# Density, formation energy, mean nearest-neighbour distance and density of states near the Fermi level across crystals that contain aluminium

We calculated the density, formation energy, mean nearest-neighbour distance and density of states near the Fermi level of 6 crystals that contain aluminium. The method was r2SCAN, and the runs were done in VASP 6.6.1.

```
crystal              density (g/cm³)  formation energy (eV/atom)  mean nearest-neighbour distance (Å)  DOS within 0.2 eV of the Fermi level (states/eV per atom)
Hf2AlC (Imm2)                  10.62                      -0.327                               2.2619                                                        0.6
TiAl4Co2 (Cm)                   4.89                      -0.324                               2.4968                                                        0.6
Al3NiCuPt (P4mm)                8.46                      -0.647                               2.5458                                                        0.3
AlAgRe2 (P4/mmm)               14.14                       0.527                               2.6449                                                        0.9
TiNbAl5Cu (P4/mmm)              4.56                      -0.299                               2.6853                                                        0.7
Rb2AlTlCl6 (P4/mmm)             3.21                      -1.625                               2.7354                                                        0.1
```

AlAgRe2 has the highest formation energy here, 0.527 eV/atom. Rb2AlTlCl6 has the lowest, -1.625 eV/atom. Put the density of states near the Fermi level next to the formation energy. Where the density of states near the Fermi level is higher, the formation energy is mostly higher as well.

Whether all of these crystals can be made is a separate question. Calculations like these do not answer it. Some of the crystals exist only on paper.